Electronic permittivity and band gap of crystals that contain iodine

Below you'll find the electronic permittivity and band gap of 6 crystals that contain iodine. Everything was calculated in Quantum ESPRESSO at the LDA level. The geometries come from an earlier relaxation with PBE. The mean atomic mass is fixed by the formula alone and isn't an output of the calculations.

| crystal | structure | electronic relative permittivity | mean atomic mass (u) | band gap (eV) |
|---|---|---|---|---|
| LiI | wurtzite | 3.21 | 66.9 | 4.1 |
| Ba2IBrF2 | P4mm | 3.44 | 86.6 | 4.2 |
| RbIO3 | R3m | 3.46 | 52.1 | 2.7 |
| BaIF | P4/nmm | 3.69 | 94.4 | 3.9 |
| CaHI | P6_3/mmc | 5.20 | 56.0 | 2.5 |
| Cs2HgPdI3Cl3 | Fmm2 | 5.27 | 106.0 | 1.3 |

Crystals with a larger band gap mostly have a lower electronic permittivity. Ba2IBrF2 and LiI don't follow the trend. The band gap of Ba2IBrF2 is 4.2 eV, that of LiI 4.1 eV, yet Ba2IBrF2 has the higher electronic permittivity: 3.44 against 3.21. The range of electronic permittivity runs from 3.21 for LiI up to 5.27 for Cs2HgPdI3Cl3.